Listed below are the band gap and ionisation energy of 12 films with (001) faces that contain hydrogen. The numbers come from calculations with PBEsol as the method and VASP as the code.

| crystal | crystal structure | film | band gap (eV) | ionisation energy (eV) |
|---|---|---|---|---|
| K2MgH2F2(001) | I4/mmm | 19.9 Å | 3.6 | 4.259 |
| NaH(001) | rock salt | 12.0 Å | 3.3 | 4.145 |
| Sr4H7Cl(001) | – | 14 Å, Cl at the surface | 3.1 | 5.558 |
| Sr4H7F(001) | – | 14 Å, F at the surface | 3.0 | 4.114 |
| SrH2(001) | – | 14 Å, H at the surface | 2.9 | 4.177 |
| KNaH2(001) | – | 11 Å, Na at the surface | 2.8 | 4.364 |
| YbH2(001) | Pnma | 9.8 Å | 2.5 | 4.344 |
| Cs3HF2(001) | Immm | 19.2 Å | 2.2 | 2.879 |
| CsKH2(001) | – | 11 Å, Cs at the surface | 1.4 | 2.012 |
| Li3AgHN(001) | – | 10 Å, Ag at the surface | 1.1 | 4.793 |
| SiGe2H(001) | – | 10 Å, H-capped, H at the surface | 0.9 | 4.553 |
| Li3CuHN(001) | – | 10 Å, Cu at the surface | 0.6 | 4.609 |

Sorting by ionisation energy does not put the band gap values into any recognisable order. No crystal here exceeds Sr4H7Cl(001) in ionisation energy, which reaches 5.558 eV, and none falls below CsKH2(001), which comes to 2.012 eV. The 3 crystals that contain potassium have a mean ionisation energy of 3.545 eV, the others one of 4.352 eV.